The table below lists the work function and density of states near the Fermi level of 19 films with (10-10) faces. All values were calculated with PBE in VASP 6.6.1. Before these calculations, the structures were relaxed with a different method, PBEsol.

```
crystal	crystal structure	film	work function (eV)	DOS within 0.2 eV of the Fermi level (states/eV per atom)
Pd(10-10)	P6_3/mmc	9.5 Å	5.179	2.14
Zr3AsN2(10-10)	–	8 Å, As at the surface	4.787	0.47
Ru(10-10)	hcp	18.6 Å	4.773	1.05
Co(10-10)	hcp	12.8 Å	4.739	0.89
Al3Pt2(10-10)	P-3m1	14.6 Å	4.614	0.23
MoC(10-10)	NiAs type	10.0 Å	4.441	0.40
Tc(10-10)	hcp	9.4 Å	4.416	1.04
Al2Ru(10-10)	CdI2 type	19.8 Å	4.263	0.60
CdNiSn2(10-10)	P-3m1	14.6 Å	4.217	0.46
AuSn(10-10)	NiAs type	15.0 Å	4.168	0.43
Al2Cu(10-10)	CdI2 type	12.3 Å	4.082	0.35
ZrN(10-10)	–	8 Å, N at the surface	3.934	0.40
Hf(10-10)	hcp	11.0 Å	3.902	1.27
Al3Cu(10-10)	P-3m1	7.2 Å	3.888	0.32
Ti2Ga(10-10)	P6_3/mmc	11.6 Å	3.854	1.49
NbC(10-10)	NiAs type	10.7 Å	3.540	0.49
Y2CO(10-10)	R-3m	6.0 Å	3.408	0.47
Y(10-10)	hcp	9.3 Å	3.335	1.96
La2Y(10-10)	–	10 Å, Y at the surface	3.273	2.03
```

The density of states near the Fermi level does not follow the work function in any obvious way here. Among the crystals in the table, Pd(10-10) has the largest work function (5.179 eV) and La2Y(10-10) has the smallest work function (3.273 eV). The mean work function is 3.339 eV for the 3 crystals that contain yttrium and 4.300 eV for all other entries. Although the work function of ZrN(10-10) (3.934 eV) is close to that of Hf(10-10) (3.902 eV), the two differ clearly in density of states near the Fermi level, with 0.40 states/eV per atom and 1.27 states/eV per atom.